For 15 crystals of space group P2 that contain oxygen, the minimum direct gaps were computed with GPAW using LDA. The values are collected in the table below. Geometries were taken from an earlier relaxation with r2SCAN. Strictly speaking, the mean atomic mass is not an outcome of the calculations but a consequence of the composition given by the formula.

| crystal | mean atomic mass (u) | minimum direct gap (eV) |
|---|---|---|
| TiSiGeO6 | 27.2 | 4.28 |
| SiGeSnO6 | 35.0 | 2.84 |
| HfTi3O8 | 37.5 | 2.69 |
| Sc2TaNbO8 | 41.0 | 3.64 |
| HfSiGeO6 | 41.7 | 4.46 |
| YScTaNbO8 | 44.6 | 3.86 |
| SiGePbO6 | 44.9 | 1.69 |
| Y2TaNbO8 | 48.3 | 3.78 |
| TaNbIn2O8 | 52.6 | 3.45 |
| HfSn3O8 | 55.2 | 2.33 |
| LuYTaNbO8 | 55.5 | 3.73 |
| La2TaNbO8 | 56.6 | 3.67 |
| LuScTa2O8 | 59.2 | 4.02 |
| Lu2TaNbO8 | 62.6 | 3.64 |
| Hf3SnO8 | 65.2 | 3.61 |

Ordering the crystals by minimum direct gap does not bring any clear order into their values of mean atomic mass. Replacing one element by the next member below it in the same group, as in Sc2TaNbO8 3.64 eV, Y2TaNbO8 3.78 eV, La2TaNbO8 3.67 eV, does not shift the minimum direct gap the same way at every step.